**Crystals of space group Imm2: band gap, effective electron mass, effective hole mass and mean nearest-neighbour distance**

Calculations with r2SCAN+D3(BJ) in the unnamed plane-wave code supply the band gap, effective electron mass, effective hole mass and mean nearest-neighbour distance of 8 crystals of space group Imm2, and these values make up the table below.

```
crystal     band gap (eV)  electron mass (mₑ)  hole mass (mₑ)  mean nearest-neighbour distance (Å)
AgNO2                1.44               1.640           1.610                                 1.50
LuYIn2O6             2.74               0.382           1.307                                 2.12
YSc2Ga2N5            1.24               0.358           0.441                                 2.17
Ga5AsP3N             0.90               0.126           0.210                                 2.26
AlGaInAs3            1.06               0.075           0.156                                 2.48
Cd3SeS2              1.34               0.133           0.327                                 2.55
In5AsP4              0.87               0.064           0.161                                 2.55
Zn4CdTe4Se           1.60               0.112           0.258                                 2.58
```

A larger effective hole mass is generally accompanied by a larger band gap in this table. The tendency does not hold in every case. Compare YSc2Ga2N5 and Zn4CdTe4Se: the former has the larger effective hole mass (0.441 mₑ against 0.258 mₑ), but its band gap is smaller (1.24 eV against 1.60 eV).